# Calculated mean nearest-neighbour distance and formation energy of crystals of three elements

The following table gives calculated values of mean nearest-neighbour distance and formation energy for 9 crystals of three elements. All values were obtained with PET-OMat-S in UPET.

```
crystal    structure  mean nearest-neighbour distance (Å)  formation energy (eV/atom)
Al3Ga3Fe2       P2/m                                2.374                      -0.277
KCu4S3        P4/mmm                                2.457                      -0.416
AlGa2As3          Cc                                2.485                      -0.380
FeNi2Pt          R3m                                2.527                      -0.014
Fe3CoAu2        P3m1                                2.548                       0.202
AlCo2Ag      Heusler                                2.566                       0.084
ThY3P8            Pm                                2.681                      -0.971
AlGaTe3         Imma                                2.698                      -0.172
YMgGe       P6_3/mmc                                2.849                      -0.543
```

The formation energy and the mean nearest-neighbour distance show no discernible correlation here. Separating out the 3 crystals that contain iron gives a mean formation energy of -0.030 eV/atom for this group and -0.400 eV/atom for the others. Fe3CoAu2 stands at the upper end of the range, with a formation energy of 0.202 eV/atom, and ThY3P8 at the lower end, with -0.971 eV/atom.